## A computational survey of ionisation energy and minimum direct gap in films that contain fluorine

For 7 films that contain fluorine, the ionisation energy and minimum direct gap were determined by calculation. The method was PBEsol+D3 and the code was SIESTA.

```
crystal	crystal structure	film	ionisation energy (eV)	minimum direct gap (eV)
NaAsF6(001)	Fm-3m	12.1 Å	9.5	4.62
MgF2(100)	rutile	7.0 Å	9.2	6.45
ZnF2(110)	rutile	6.8 Å	8.4	3.73
CaCdF4(100)	Pmmn	7.8 Å	6.9	3.93
Sn2IF3(110)	Cmcm	12.2 Å	5.4	2.73
BaIF(100)	P4/nmm	9.2 Å	5.0	4.25
Li4NF(001)	I4_1/a	4.9 Å	2.1	0.96
```

Across the table, the minimum direct gap spans from 0.96 eV in Li4NF(001) up to 6.45 eV in MgF2(100). On the whole, the data show a positive tendency, with a larger minimum direct gap mostly found alongside a higher ionisation energy. One exception is ZnF2(110) relative to BaIF(100). The ionisation energy is 8.4 eV for ZnF2(110) and 5.0 eV for BaIF(100), but the minimum direct gap of ZnF2(110), 3.73 eV, is smaller than the 4.25 eV of BaIF(100).